**Outward shift of the neighbours and maximum shift of a host atom in a set of point defects in crystals that contain magnesium**

Here we look at 10 point defects in crystals that contain magnesium. Their outward shift of the neighbours and maximum shift of a host atom were calculated with r2SCAN in the unnamed code and are given in the table.

| crystal | crystal structure | defect | mean outward shift of neighbours (Å) | max. shift of a host atom (Å) |
|---|---|---|---|---|
| Mg3Zn5O8 | Cm | Mg-on-Zn antisite (site 2 of 4), cell of 32 atoms | -0.011 | 0.0 |
| Li2Mg | Cmcm | Li-on-Mg antisite, cell of 36 atoms | 0.004 | 0.1 |
| NaMgF3 | Pnma | F vacancy (4-fold site), cell of 39 atoms | 0.000 | 0.1 |
| Mg2ZnAg | Heusler | Mg-on-Zn antisite, cell of 32 atoms | 0.093 | 0.1 |
| Mg4Zn3O7 | C2/m | Zn vacancy (site 2 of 2), cell of 55 atoms | 0.138 | 0.2 |
| MgZn2O3 | Pmm2 | O vacancy (site 4 of 4), cell of 23 atoms | -0.087 | 0.2 |
| Mg2BiO4 | spinel | O vacancy, cell of 27 atoms | 0.123 | 0.2 |
| YMgAg | P-62m | Ag-on-Y antisite, cell of 27 atoms | -0.095 | 0.2 |
| Mg2ZnCdO4 | Pmm2 | Zn vacancy, cell of 31 atoms | 0.178 | 0.3 |
| La2MgZn3Al4 | P-4m2 | Al vacancy (site 3 of 3), cell of 29 atoms | -0.162 | 0.5 |

The largest outward shift of the neighbours belongs to the Zn vacancy in Mg2ZnCdO4 (0.178 Å). The smallest outward shift of the neighbours belongs to the Al vacancy in La2MgZn3Al4 (-0.162 Å). We see no clear link between the outward shift of the neighbours and the maximum shift of a host atom among these crystals.